Table of density of states near the Fermi level, change in volume per atom and distance to the site's neighbours for point defects in crystals that contain tantalum

Calculated density of states near the Fermi level, change in volume per atom and distance to the site's neighbours are given here for 12 point defects in crystals that contain tantalum. The method is r2SCAN, and the program is VASP.

```
crystal    crystal structure                      defect  DOS within 0.4 eV of the Fermi level (states/eV per atom)  change in volume (%)  mean distance to neighbours (Å)
TaNbC                   P3m1                       25% V                                                      0.340                  -2.6                            2.095
TiTaAl6                 Cmmm  In-doped, cell of 32 atoms                                                      0.304                   1.5                            2.874
Ta2WSi6                 C222                    16.7% Sn                                                      0.242                   7.6                            2.916
HfTaC2                  R-3m                       25% W                                                      0.273                  -1.1                            2.227
TaNb3V2N6               P3m1                     11.1% W                                                      0.115                  -0.4                            2.175
YTaSi2                Pmc2_1                      25% Hf                                                      0.332                   1.7                            2.829
TaNb4N5                   Cm                       10% O                                                      0.148                   0.2                            2.250
Ta2WMoP4                  Cm                    12.5% As                                                      0.398                   1.3                            2.547
Zr3Ta4C7                C2/m                     7.14% P                                                      0.279                   3.2                            2.453
TaCo3             Cu3Au type                       25% W                                                      0.793                  -0.9                            2.518
TaMoCN                  P3m1                       25% B                                                      0.417                   1.3                            2.279
Ta7Nb                  Im-3m  Sc-doped, cell of 32 atoms                                                      1.259                   0.6                            2.929
```

The change in volume per atom and the distance to the site's neighbours tend to rise together in this table. Compare Zr3Ta4C7 with 7.14% P with Sc-doped Ta7Nb. The change in volume per atom of Zr3Ta4C7 with 7.14% P is larger: 3.2 % against 0.6 %. The distance to the site's neighbours of Zr3Ta4C7 with 7.14% P is smaller: 2.453 Å against 2.929 Å.